# Density of states near the Fermi level and work function of films that contain lithium

This table covers 7 films that contain lithium. The columns give density of states near the Fermi level and work function, calculated with PBE in GPAW.

| crystal | crystal structure | film | DOS within 0.2 eV of the Fermi level (states/eV per atom) | work function (eV) |
|---|---|---|---|---|
| LiAg2(110) | – | 7 Å, Ag at the surface | 0.338 | 4.054 |
| LiCuSn2(11-20) | P-3m1 | 8.5 Å | 0.395 | 4.052 |
| LiMgHgPd(110) | F-43m | 9.2 Å | 0.464 | 4.008 |
| LiMg2Ag(110) | Heusler | 11.8 Å | 0.482 | 3.857 |
| Li2Y3Ga4(11-20) | – | 13 Å, Li at the surface | 0.830 | 3.576 |
| Ca2Li(110) | – | 7 Å, Ca at the surface | 1.537 | 3.552 |
| LiZn(111) | Fd-3m | 3.6 Å | 0.509 | 2.901 |

Where the work function is larger, the density of states near the Fermi level is mostly lower. Compare Li2Y3Ga4(11-20) and LiZn(111). For Li2Y3Ga4(11-20), the work function is 3.576 eV, for LiZn(111) it is 2.901 eV. So the work function of Li2Y3Ga4(11-20) is larger. But the density of states near the Fermi level of Li2Y3Ga4(11-20), 0.830 states/eV per atom, is higher than that of LiZn(111), 0.509 states/eV per atom. For Li2Y3Ga4(11-20) and Ca2Li(110), the work function is close: 3.576 eV and 3.552 eV. The density of states near the Fermi level, however, is 0.830 states/eV per atom for Li2Y3Ga4(11-20) and 1.537 states/eV per atom for Ca2Li(110).